Using rev-vdW-DF2 in CP2K 2026.2, we calculated the maximum zone-centre phonon frequency without LO shift and volume per atom of 8 crystals that contain nickel, and the results are collected in the table below. Unlike the other columns, the mean atomic mass was not calculated but simply read off the chemical formula.

| crystal | structure | max. phonon at Γ, no LO shift (cm⁻¹) | volume per atom (Å³) | mean atomic mass (u) |
|---|---|---|---|---|
| Al2Ni | CdI2 type | 348.37 | 13.8 | 38 |
| NiTe2 | CdI2 type | 210.63 | 23.7 | 105 |
| TiNiSn | half-Heusler | 242.00 | 17.6 | 75 |
| NiCu2 | I4/mmm | 253.41 | 11.4 | 62 |
| AlNi | CsCl type | 291.36 | 12.0 | 43 |
| NiHg4 | Im-3m | 200.20 | 23.1 | 172 |
| NiSb2 | Pnnm | 230.51 | 22.1 | 101 |
| TiNiSi | half-Heusler | 336.71 | 14.3 | 45 |

Of all the crystals here, Al2Ni has the highest maximum zone-centre phonon frequency without LO shift, at 348.37 cm⁻¹, and NiHg4 the lowest maximum zone-centre phonon frequency without LO shift, at 200.20 cm⁻¹. On the whole, crystals with a higher maximum zone-centre phonon frequency without LO shift have a lower mean atomic mass, though the rule is not strict. The comparison of TiNiSi with AlNi goes against the trend. With 336.71 cm⁻¹ to 291.36 cm⁻¹, TiNiSi has the higher maximum zone-centre phonon frequency without LO shift, but with 45 u to 43 u, its mean atomic mass is the higher of the two.